Computed Fermi velocities of selected crystals that contain carbon

For 7 crystals that contain carbon, the Fermi velocities were calculated with rVV10 using VASP, and the results are collected in the table below. Before these calculations, all structures were relaxed using PBE. Unlike the other columns, the mean atomic mass was not calculated. It is fixed by the formula of each crystal.

```
crystal	structure	mean atomic mass (u)	mean Fermi velocity (×10⁵ m/s)
TaVC2	P4/mmm	64.0	5.1
HfTaC2	R3m	95.9	5.1
TiTaC2	R3m	63.2	4.8
WSiC2	P-4m2	59.0	4.0
TaSiC2	P-4m2	58.3	4.0
NbSiC2	P-4m2	36.3	3.4
VSiC2	P-4m2	25.8	2.7
```

The Fermi velocity increases steadily along the series VSiC2 2.7 ×10⁵ m/s, NbSiC2 3.4 ×10⁵ m/s, TaSiC2 4.0 ×10⁵ m/s, in which a single element is replaced by the next one down its group. If the crystals are compared in pairs, the one with the higher mean atomic mass usually also has the higher Fermi velocity. The 4 crystals that contain silicon have a mean Fermi velocity of 3.5 ×10⁵ m/s, compared with 5.0 ×10⁵ m/s for the others.